Below are calculated density and density of states at the Fermi level for 10 crystals of three elements. The method throughout is PBE, and the code is VASP.

```json
[
  {"crystal": "ZrNbCu2 (Pmma)", "density (g/cm³)": 7.88, "DOS at the Fermi level (states/eV per atom)": 1.18},
  {"crystal": "Ga2Ni6B (P-62m)", "density (g/cm³)": 8.43, "DOS at the Fermi level (states/eV per atom)": 0.67},
  {"crystal": "HfTiTe4 (P-4m2)", "density (g/cm³)": 7.06, "DOS at the Fermi level (states/eV per atom)": 0.15},
  {"crystal": "Mg3ScAg4 (Im-3m)", "density (g/cm³)": 5.95, "DOS at the Fermi level (states/eV per atom)": 0.63},
  {"crystal": "Zn3Al2Pd3 (Pmm2)", "density (g/cm³)": 8.00, "DOS at the Fermi level (states/eV per atom)": 0.30},
  {"crystal": "Ga3Sb2As (P3m1)", "density (g/cm³)": 5.23, "DOS at the Fermi level (states/eV per atom)": 0.03},
  {"crystal": "RuWSi (P-62m)", "density (g/cm³)": 12.20, "DOS at the Fermi level (states/eV per atom)": 1.14},
  {"crystal": "Al4Ni3Pt (P4/mmm)", "density (g/cm³)": 7.79, "DOS at the Fermi level (states/eV per atom)": 0.42},
  {"crystal": "Mn6PtIr (P-6m2)", "density (g/cm³)": 12.60, "DOS at the Fermi level (states/eV per atom)": 0.77},
  {"crystal": "VCr2Sn (Ama2)", "density (g/cm³)": 7.69, "DOS at the Fermi level (states/eV per atom)": 0.43}
]
```

No crystal in the table has a density of states at the Fermi level above that of ZrNbCu2 (1.18 states/eV per atom) or below that of Ga3Sb2As (0.03 states/eV per atom). Crystals with a higher density of states at the Fermi level tend to have a higher density as well, though this is a tendency and not a strict rule. An exception to watch for is Mg3ScAg4. Its density of states at the Fermi level of 0.63 states/eV per atom is above the 0.30 states/eV per atom of Zn3Al2Pd3, and still its density (5.95 g/cm³) is lower than that of Zn3Al2Pd3 (8.00 g/cm³).